Listed here are the elastic constant C13, lattice parameter a and density of 10 crystals of space group P4mm that contain silver. Each value was computed with EAM in LAMMPS.

| crystal | C13 (GPa) | a (Å) | density (g/cm³) |
|---|---|---|---|
| CoCu2Ag3 | 113.84 | 2.8334 | 9.66 |
| Mg3Ag13 | 81.18 | 4.1507 | 8.55 |
| Ag2Au3Pt | 124.42 | 2.8340 | 16.77 |
| Fe2Co3Ag3 | 126.91 | 3.9251 | 9.26 |
| Fe2Ag3Pd3 | 123.43 | 3.9029 | 10.48 |
| CoCuAg2 | 113.14 | 2.7923 | 9.65 |
| NiCu2Ag | 111.89 | 2.7029 | 9.14 |
| Ti7Al4Ag3 | 67.88 | 2.8716 | 5.19 |
| Cu3Ag3Au2 | 116.43 | 3.9846 | 12.41 |
| Co2CuAg | 122.87 | 2.6778 | 9.17 |

The density and the elastic constant C13 tend to go together. A higher density usually comes with a higher elastic constant C13. This does not hold for Cu3Ag3Au2 and Fe2Co3Ag3. Cu3Ag3Au2 has the higher density of the two, 12.41 g/cm³ against 9.26 g/cm³. Its elastic constant C13 of 116.43 GPa is lower than the 126.91 GPa of Fe2Co3Ag3. Fe2Co3Ag3 has the highest elastic constant C13 in the table, 126.91 GPa. Ti7Al4Ag3 has the lowest elastic constant C13, 67.88 GPa.